Overview of effective hole mass, band gap and mean nearest-neighbour distance in crystals that contain oxygen

This page collects the effective hole mass, band gap and mean nearest-neighbour distance of 9 crystals that contain oxygen, as calculated with PBE in CP2K.

| crystal | hole mass (mₑ) | band gap (eV) | mean nearest-neighbour distance (Å) |
|---|---|---|---|
| TiGe2SnO8 (Cmmm) | 1.630 | 1.45 | 1.956 |
| LuGa2InO6 (P-3m1) | 2.225 | 1.50 | 2.022 |
| KScTi2O6 (I-42m) | 1.078 | 1.91 | 2.059 |
| HfO2 (fluorite) | 0.739 | 3.99 | 2.190 |
| WMoO6 (P2_1) | 1.800 | 1.32 | 1.786 |
| GeSnO4 (P6_3) | 3.027 | 2.18 | 1.793 |
| Nb2PbO6 (R3) | 2.089 | 2.70 | 1.982 |
| Si3Ge2O10 (Imm2) | 1.999 | 4.32 | 1.654 |
| CdCO3 (R-3c) | 1.790 | 2.60 | 1.511 |

We see no consistent pattern between the effective hole mass and the band gap among these entries. The effective hole mass of WMoO6 and of CdCO3 is nearly identical, at 1.800 mₑ and 1.790 mₑ, yet the band gap is 1.32 eV for WMoO6 and 2.60 eV for CdCO3. Of all the entries, Si3Ge2O10 comes out with the largest band gap (4.32 eV) and WMoO6 with the smallest band gap (1.32 eV).